The data set covers 14 point defects in crystals that contain germanium. For each of them it gives the defect formation energy, outward shift of the neighbours and maximum shift of a host atom, calculated with PET-MAD-S 1.6 using UPET.

```
crystal,crystal structure,defect,defect formation energy (eV),mean outward shift of neighbours (Å),max. shift of a host atom (Å)
Si4Ge3C,Amm2,"Si vacancy (next to 1 C), cell of 31 atoms",1.617,0.51,0.58
Si5GeC4,Cm,"Ge-on-C antisite (site 3 of 4), cell of 30 atoms",3.439,0.29,0.37
Pd6Si2Ge,P-6,"Si vacancy (site 1 of 2), cell of 26 atoms",2.197,0.07,0.27
SiGe2Sn,R3m,"Ge-on-Si antisite, cell of 28 atoms",-0.124,0.06,0.06
VWSi2Ge2,Amm2,"V-on-W antisite, cell of 36 atoms",-0.284,-0.03,0.04
Ir4SiGe3,R3,"Si-on-Ge antisite, cell of 32 atoms",-0.913,-0.03,0.06
Si4GeC3,P-4m2,"Si-on-Ge antisite, cell of 32 atoms",-0.270,-0.04,0.04
Si4GeC,Imm2,"Si-on-Ge antisite, cell of 30 atoms",-0.399,-0.08,0.09
Co3IrSi3Ge,R3,"Ir vacancy, cell of 31 atoms",1.398,-0.10,0.20
Si3Ge3Sn2,Cm,"Ge-on-Sn antisite (next to 2 Ge, 1 Si and 1 Sn), cell of 32 atoms",-0.171,-0.13,0.13
Si4Ge,R-3m,"Si vacancy (site 2 of 4), cell of 29 atoms",3.920,-0.24,0.55
Si4Ge3Sn3,R3m,"Si vacancy (next to 3 Ge and 1 Sn), cell of 29 atoms",2.163,-0.29,0.84
Si3Ge,P3m1,"Ge vacancy, −1.5% biaxial strain in the (0001) plane, cell of 35 atoms",3.879,-0.30,0.40
Si2Ge,P3m1,"Si vacancy (site 5 of 8), cell of 47 atoms",3.586,-0.54,1.96
```

Sorting by defect formation energy brings out a trend: the maximum shift of a host atom is mostly larger where the defect formation energy is higher, even if not in every case. Against this tendency, the Ge-on-C antisite in Si5GeC4 has a higher defect formation energy than the Si vacancy in Si4Ge3C (3.439 eV against 1.617 eV) but a smaller maximum shift of a host atom (0.37 Å against 0.58 Å). Likewise, the Ge vacancy in Si3Ge has a higher defect formation energy than the Si vacancy in Si4Ge3Sn3 (3.879 eV and 2.163 eV, respectively), while its maximum shift of a host atom is smaller than that of the Si vacancy in Si4Ge3Sn3 (0.40 Å against 0.84 Å). Neutral defects only are considered here. Their energies count atoms as exchanged with the pure elements.